**Maximum gap near the Fermi level and maximum shift of a host atom for hydrogen interstitials**

For 15 hydrogen interstitials, the maximum gap near the Fermi level and maximum shift of a host atom below were calculated with rev-vdW-DF2 using VASP 6.6.1.

| crystal | crystal structure | defect | max. gap near the Fermi level (eV) | max. shift of a host atom (Å) |
|---|---|---|---|---|
| MoSeS | P-3m1 | H interstitial, +3.6% biaxial strain in the (0001) plane, cell of 25 atoms | 0.27 | 0.03 |
| MoTeSe | P-6m2 | H interstitial, cell of 25 atoms | 0.38 | 0.03 |
| WMoTe2S2 | P-6m2 | H interstitial, cell of 25 atoms | 0.37 | 0.04 |
| MoSe2 | P6_3/mmc | H interstitial, cell of 25 atoms | 0.59 | 0.05 |
| WMo3Te6Se2 | Pmm2 | H interstitial, cell of 25 atoms | 0.55 | 0.07 |
| MoS2 | P6_3/mmc | H interstitial, cell of 25 atoms | 0.55 | 0.07 |
| WMoTe4 | P-6m2 | H interstitial, cell of 25 atoms | 0.63 | 0.08 |
| W4Te7Se | Pm | H interstitial, cell of 25 atoms | 0.62 | 0.08 |
| Sc2Ge2Te5 | P-3m1 | H interstitial, cell of 37 atoms | 0.35 | 0.12 |
| AlB3N4 | Pm | H interstitial, cell of 33 atoms | 2.60 | 0.14 |
| WMo3Te8 | Pmm2 | H interstitial, cell of 25 atoms | 0.40 | 0.16 |
| GeC | P6_3/mmc | H interstitial, cell of 37 atoms | 0.25 | 0.20 |
| C | R-3m | H interstitial, −0.75% biaxial strain in the (0001) plane, cell of 33 atoms | 0.29 | 0.30 |
| GeSnO2 | P4/nmm | H interstitial, −0.75% biaxial strain in the (001) plane, cell of 33 atoms | 0.87 | 0.42 |
| MnH2O2 | C2/m | H interstitial, cell of 31 atoms | 0.47 | 0.77 |

The maximum shift of a host atom shows no clear dependence on the maximum gap near the Fermi level in these data. The 8 crystals that contain molybdenum have a mean maximum shift of a host atom of 0.07 Å, the others one of 0.29 Å.